# Comparison of crystals that contain cobalt by density and maximum atomic spin moment

Listed are 9 crystals that contain cobalt together with their density and maximum atomic spin moment. The numbers come from calculations with PBEsol, run in VASP 6.6.1.

\begin{tabular}{lrrr}
\hline
crystal & structure & density (g/cm³) & max. spin moment of an atom (μB) \\
\hline
Ta4CoRu & P4/mmm & 13.672 & 0.29 \\
CoPd3 & P4/mmm & 11.340 & 2.06 \\
MnCoNi5Pt & Pmmm & 11.107 & 3.11 \\
Co2Ni3PdRu2 & Pmm2 & 10.666 & 1.38 \\
Mn2Fe2CoNi3 & P4mm & 9.072 & 2.39 \\
MnFeCo2 & P2/m & 8.688 & 2.38 \\
ScMnCoMo & P4mm & 7.643 & 0.97 \\
MnAlCo2 & Pm-3m & 7.437 & 2.47 \\
Co2N3 & P-3m1 & 6.604 & 0.38 \\
\hline
\end{tabular}

The largest maximum atomic spin moment in the table belongs to MnCoNi5Pt, at 3.11 μB. At the other end, Ta4CoRu has the smallest maximum atomic spin moment, at 0.29 μB. Knowing the density of a crystal here tells you little about its maximum atomic spin moment, because the two do not track each other in any clear way.